### Calculated work function and density of states near the Fermi level for films that contain nickel

Calculations with PBE in SIESTA 5.4.2 gave work function and density of states near the Fermi level for 10 films that contain nickel, as tabulated below. Crystal structures were relaxed beforehand with PBEsol.

```
crystal         crystal structure    film  work function (eV)  DOS within 0.2 eV of the Fermi level (states/eV per atom)
Ni2SiGe(100)                 P2_1   9.2 Å                4.46                                                       0.38
NiPtGe2(010)               P2_1/m   5.4 Å                4.52                                                       0.52
CoNiIrSi6(100)               Imm2   3.8 Å                4.57                                                       0.53
Ni2Si(010)                   Pnma   7.4 Å                4.79                                                       0.57
CoNiSi2(100)                 P2_1   4.4 Å                4.59                                                       0.58
MnNi(110)               CsCl type  12.2 Å                4.38                                                       0.58
LuYInNi2(010)                Amm2   7.7 Å                3.05                                                       0.81
Ni6SiSe2(100)                I4mm   3.5 Å                4.43                                                       1.11
NiMo(110)                  P4/mmm   5.5 Å                3.95                                                       1.22
NiPt(110)                  P4/mmm   5.7 Å                5.07                                                       2.33
```

In this table, density of states near the Fermi level and work function show no clear relation. Of all entries, NiPt(110) shows the largest work function and LuYInNi2(010) the smallest: 5.07 eV against 3.05 eV.